## Work function, mean nearest-neighbour distance and surface energy across a set of films that contain palladium

Listed below are work function, mean nearest-neighbour distance and surface energy of 17 films that contain palladium. Every value was calculated with r2SCAN using the unnamed code.

```
crystal          crystal structure    film  work function (eV)  mean nearest-neighbour distance (Å)  surface energy (J/m²)
Ta8Pd(100)                  I4/mmm  14.4 Å                 3.9                                2.795                    3.3
MgPd2Pt5(100)               I4/mmm   9.7 Å                 5.2                                2.718                    2.0
Pd4Mo(10-11)                  R-3m   7.1 Å                 4.8                                2.673                    2.0
Cu3Pd(311)              Cu3Au type   4.4 Å                 4.7                                2.462                    1.8
ThPd2Si2(100)               I4/mmm  10.4 Å                 4.1                                2.556                    1.8
Pd2Pt(001)                  I4/mmm  17.8 Å                 5.0                                2.754                    1.7
TiPdGe(10-10)                P-62m  13.2 Å                 4.4                                2.547                    1.7
NiPdSi2(100)                Pmn2_1   8.5 Å                 4.8                                2.293                    1.7
PdPtSiGe(010)               Pmc2_1  12.2 Å                 4.3                                2.438                    1.6
Pd2SiGe(010)                Pmc2_1   6.3 Å                 4.3                                2.433                    1.6
AgPd3(100)                  I4/mmm   3.9 Å                 4.8                                2.698                    1.5
Ba2PdO3(100)                  Immm   5.8 Å                 2.9                                2.174                    1.4
PdPtGe2(100)                Pmn2_1   7.3 Å                 4.7                                2.465                    1.3
NiPdGe(001)                 P4/nmm  12.4 Å                 4.4                                2.424                    1.2
Au2Pd(001)                  I4/mmm   6.0 Å                 5.2                                2.796                    1.1
Pd2Te3(11-20)                  R-3  10.6 Å                 5.0                                2.671                    0.4
AuPd2Te6(11-20)              P-31m  14.2 Å                 4.6                                2.680                    0.3
```

Looking at the surface energy alone, the range runs from 0.3 J/m² for AuPd2Te6(11-20) to 3.3 J/m² for Ta8Pd(100). The mean nearest-neighbour distance does not follow the surface energy in any clear way across these crystals.